Calculated ionisation energy and minimum direct gap of films with (10-10) faces

The following table gives the calculated ionisation energy and minimum direct gap for each of 11 films with (10-10) faces. All values were obtained with PBE in VASP. The structures on which these results rest had been relaxed with PBEsol beforehand.

| crystal | crystal structure | film | ionisation energy (eV) | minimum direct gap (eV) |
|---|---|---|---|---|
| ZnSe(10-10) | wurtzite | 6.9 Å | 5.624 | 1.91 |
| Al2GaInO6(10-10) | P-3m1 | 5.5 Å | 6.269 | 1.75 |
| SnC(10-10) | wurtzite | 15.4 Å, H-capped | 4.441 | 1.52 |
| AlInO3(10-10) | P6_3/mmc | 11.3 Å | 5.536 | 1.48 |
| GaAs(10-10) | wurtzite | 6.9 Å | 4.934 | 1.15 |
| SiGe3(10-10) | P6_3mc | 10.3 Å, H-capped | 4.429 | 0.80 |
| SiGe(10-10) | wurtzite | 13.6 Å, H-capped | 4.342 | 0.71 |
| HgTe(10-10) | wurtzite | 8.0 Å | 4.842 | 0.69 |
| Ge(10-10) | P6_3/mmc | 13.9 Å, H-capped | 4.209 | 0.54 |
| InN(10-10) | – | 12 Å, In at the surface | 5.082 | 0.22 |
| ScNbC2(10-10) | R-3m | 3.7 Å | 3.515 | 0.17 |

Of the crystals in the table, ZnSe(10-10) has the largest minimum direct gap, at 1.91 eV, and ScNbC2(10-10) the smallest, at 0.17 eV. A general tendency may be observed here: the larger the minimum direct gap, the higher, as a rule, the ionisation energy.

One exception is SiGe3(10-10). Its minimum direct gap of 0.80 eV exceeds the 0.22 eV of InN(10-10), while its ionisation energy, at 4.429 eV, is lower than that of InN(10-10), at 5.082 eV. A further exception should be recorded. Of SnC(10-10) and GaAs(10-10), it is SnC(10-10) that has the larger minimum direct gap (1.52 eV, compared with 1.15 eV for GaAs(10-10)). Nevertheless, its ionisation energy is lower, with 4.441 eV for SnC(10-10) and 4.934 eV for GaAs(10-10).